**Calculated refractive index, static permittivity, birefringence and minimum optical phonon frequency for crystals that contain silicon**

In this example, Quantum ESPRESSO 7.5 and LDA were used to calculate the refractive index, static permittivity, birefringence and minimum optical phonon frequency for 10 crystals that contain silicon, and the results are collected in the table below.

| crystal | long-wavelength refractive index | static relative permittivity | birefringence, extraordinary less ordinary index | min. optical phonon at Γ (cm⁻¹) |
|---|---|---|---|---|
| SiO2 (P4_32_12) | 1.5 | 4.2 | -0.01 | 49 |
| K2SiF6 (Fm-3m) | 1.4 | 4.9 | 0.00 | 79 |
| SiS2 (I-42d) | 2.4 | 8.2 | 0.03 | 120 |
| SiO2 (P3_221) | 1.6 | 4.8 | 0.01 | 129 |
| SiO2 (P3_121) | 1.6 | 4.8 | 0.01 | 136 |
| SiSn3C4 (P-43m) | 3.0 | 12.7 | 0.00 | 142 |
| SiO2 (rutile) | 1.9 | 10.4 | 0.05 | 218 |
| Mg2SiGeO6 (R3) | 1.8 | 9.9 | -0.07 | 249 |
| MgSiO3 (R-3) | 1.8 | 9.4 | -0.03 | 292 |
| SiO2 (I4_1/amd) | 1.8 | 8.9 | 0.02 | 345 |

The highest minimum optical phonon frequency belongs to SiO2 (I4_1/amd), at 345 cm⁻¹. At the other end sits SiO2 (P4_32_12), whose minimum optical phonon frequency of 49 cm⁻¹ is the lowest in the table. One trend stands out: when the minimum optical phonon frequency is higher, the static permittivity is in most cases higher too. Not every pair follows it. Compare SiO2 (I4_1/amd) and SiSn3C4: the minimum optical phonon frequency of SiO2 (I4_1/amd) is 345 cm⁻¹, that of SiSn3C4 is 142 cm⁻¹, but for the static permittivity we find 8.9 for SiO2 (I4_1/amd) and 12.7 for SiSn3C4, so the static permittivity of SiO2 (I4_1/amd) is lower. Another counterexample comes from SiO2 (P3_121) and SiS2. If you look at the minimum optical phonon frequency, SiO2 (P3_121) has the higher value (136 cm⁻¹ against 120 cm⁻¹). Now look at the static permittivity. Here SiO2 (P3_121) has 4.8 and SiS2 has 8.2, so the static permittivity of SiO2 (P3_121) is lower than that of SiS2. Splitting the table into two groups helps. Those that contain oxygen, 7 crystals in all, average 203 cm⁻¹ in minimum optical phonon frequency, compared with 114 cm⁻¹ for the rest.